Computed maximum atomic spin moment, volume per atom and band gap on the k-point mesh of selected crystals of space group C2/m

Listed are 8 crystals of space group C2/m together with their maximum atomic spin moment, volume per atom and band gap on the k-point mesh. The values were calculated in VASP 6.6.1 with PBE+U. A gap below 0.1 eV counts as zero.

| crystal | max. spin moment of an atom (μB) | volume per atom (Å³) | gap on the k-point mesh (eV) |
|---|---|---|---|
| Cr2TlCoO6 | 2.9 | 12.3 | 1.20 |
| Ti2NiCuF11 | 1.9 | 12.7 | 0.33 |
| Na3V2Ag2F13 | 1.0 | 13.2 | 0.74 |
| KNaNiF5 | 2.3 | 14.0 | 2.36 |
| LiMnSn2F11 | 4.7 | 14.2 | 2.10 |
| EuZn4Be4Al4 | 6.7 | 15.5 | 0.00 |
| EuGd2Pd9As6 | 6.9 | 18.6 | 0.00 |
| Gd3TiCo | 7.1 | 25.3 | 0.00 |

In general, a larger volume per atom goes together with a larger maximum atomic spin moment in this set, although the relation is not strict. The tendency does not hold for Na3V2Ag2F13 and Cr2TlCoO6. With a volume per atom of 13.2 Å³, Na3V2Ag2F13 exceeds Cr2TlCoO6 (12.3 Å³) in this respect, but its maximum atomic spin moment of 1.0 μB is smaller than that of Cr2TlCoO6, which is 2.9 μB.